A table of films with (11-20) faces with their mean nearest-neighbour distance and minimum direct gap

The table lists 10 films with (11-20) faces with their mean nearest-neighbour distance and minimum direct gap, calculated with PBE in GPAW 26.7.0.

| crystal | crystal structure | film | mean nearest-neighbour distance (Å) | minimum direct gap (eV) |
|---|---|---|---|---|
| Al2InSb3(11-20) | P3m1 | 4.5 Å | 2.6756 | 1.412 |
| PbClF(11-20) | P6_3/mmc | 6.4 Å | 2.5040 | 3.402 |
| Al5B5Sb2As8(11-20) | – | 9 Å, Sb at the surface | 2.1868 | 0.787 |
| Ga2SiTe(11-20) | P3m1 | 8.3 Å | 2.5016 | 0.958 |
| SiC2(11-20) | P3m1 | 5.9 Å | 1.6262 | 0.525 |
| AlGa3SbAs3(11-20) | P3m1 | 6.2 Å | 2.4983 | 0.644 |
| MgCd2Te3(11-20) | P3m1 | 7.0 Å | 2.7887 | 1.736 |
| ZnCdO2(11-20) | P3m1 | 6.9 Å | 1.9871 | 0.929 |
| GaBAs2(11-20) | P3m1 | 7.4 Å | 2.1957 | 1.184 |
| ZnO(11-20) | wurtzite | 9.9 Å | 1.9468 | 1.251 |

The mean nearest-neighbour distance ranges from 1.6262 Å for SiC2(11-20) to 2.7887 Å for MgCd2Te3(11-20). The minimum direct gap and the mean nearest-neighbour distance tend to rise together: a larger minimum direct gap usually means a larger mean nearest-neighbour distance. The tendency does not hold for ZnO(11-20) and AlGa3SbAs3(11-20). Although ZnO(11-20) has the larger minimum direct gap, 1.251 eV compared with 0.644 eV, its mean nearest-neighbour distance of 1.9468 Å is smaller than the 2.4983 Å of AlGa3SbAs3(11-20).